# Table of Young's modulus and mean nearest-neighbour distance for crystals that contain oxygen

All values in the table come from MACE-MPA-0 calculations in MACE 0.3.16, and they cover the Young's modulus and mean nearest-neighbour distance of 15 crystals that contain oxygen.

| crystal | structure | Young's modulus (GPa) | mean nearest-neighbour distance (Å) |
|---|---|---|---|
| SrCa2Cu3O6 | Cmmm | 168.2 | 2.0987 |
| CaLaAl2O6 | Fm-3m | 195.2 | 2.0531 |
| ZrNb2Pb3O9 | Pm | 95.6 | 2.1187 |
| KZn4SbO3 | P-6m2 | 65.4 | 2.1518 |
| LaGdV2O8 | I-4m2 | 104.0 | 1.8579 |
| LiLaTi2O6 | P4/mmm | 226.5 | 2.0939 |
| Nd2AlGaO6 | R-3 | 234.4 | 2.0159 |
| LiInAg6O4 | R-3m | 9.4 | 2.0545 |
| ZrWO5 | P1 | 155.7 | 1.9173 |
| La2YScO6 | P-3m1 | 60.1 | 2.3143 |
| MgZn2Cu2O5 | R3m | 82.7 | 1.9791 |
| Mg2ZnHgO4 | Amm2 | 73.2 | 2.0119 |
| TaCrO4 | Cmmm | 258.8 | 1.9986 |
| Zn2CuO3 | P3m1 | 79.7 | 1.9857 |
| BaSrNb2O6 | P4/mmm | 189.4 | 2.2175 |

The Young's modulus and the mean nearest-neighbour distance don't seem to be related in any clear way here. Looking at mean nearest-neighbour distance, La2YScO6 comes out highest at 2.3143 Å and LaGdV2O8 lowest at 1.8579 Å.